# Distance to the site's neighbours and substitution energy for a set of arsenic-doped crystals

For 14 arsenic-doped crystals, distance to the site's neighbours and substitution energy were computed at the PET-OMat-S level using UPET 0.3.1 and are summarized in the table.

| crystal | crystal structure | defect | mean distance to neighbours (Å) | substitution energy (eV) |
|---|---|---|---|---|
| La3Si2 | P4/mbm | As-doped, cell of 30 atoms | 2.8863 | -1.17 |
| GaIn3P4 | Amm2 | As-doped, +2.25% biaxial strain in the (001) plane, cell of 32 atoms | 2.6132 | -0.03 |
| Si | Ia-3 | As-doped, cell of 64 atoms | 2.4621 | 0.16 |
| GaP | I-4m2 | As-doped, +2.4% biaxial strain in the (001) plane, cell of 32 atoms | 2.4775 | 0.17 |
| SiGe2 | Cmcm | As-doped, cell of 24 atoms | 2.5135 | 0.19 |
| Cu | fcc | As-doped, cell of 27 atoms | 2.6004 | 0.21 |
| SiSn | P3m1 | As-doped, cell of 36 atoms | 2.5808 | 0.21 |
| RuS2 | Pa-3 | As-doped, cell of 24 atoms | 2.3936 | 0.67 |
| CrAgSeS | R3m | As-doped, cell of 28 atoms | 2.5594 | 0.80 |
| Ga4FeAgSe8 | C2 | As-doped, cell of 28 atoms | 2.5360 | 1.11 |
| Si3Ge2Sn2C3 | P3m1 | As-doped, cell of 30 atoms | 2.0669 | 1.20 |
| Si4PbC5 | P3m1 | As-doped, cell of 30 atoms | 2.2764 | 1.96 |
| GaAlN2 | Cm | As-doped, cell of 24 atoms | 2.2660 | 4.52 |
| AlN | wurtzite | As-doped, cell of 36 atoms | 2.2660 | 5.25 |

The distance to the site's neighbours ranges from 2.0669 Å for As-doped Si3Ge2Sn2C3 to 2.8863 Å for As-doped La3Si2. Crystals with a higher substitution energy tend to have a smaller distance to the site's neighbours. Compared with As-doped Si, As-doped CrAgSeS has a higher substitution energy (0.80 eV against 0.16 eV), while its distance to the site's neighbours is larger (2.5594 Å against 2.4621 Å). A further deviation occurs for As-doped Cu and As-doped GaP. With substitution energy values of 0.21 eV and 0.17 eV, As-doped Cu has the higher substitution energy, yet its distance to the site's neighbours (2.6004 Å) is larger than that of As-doped GaP (2.4775 Å).

The defects considered carry no charge, and the elemental phases serve as the source and sink of exchanged atoms.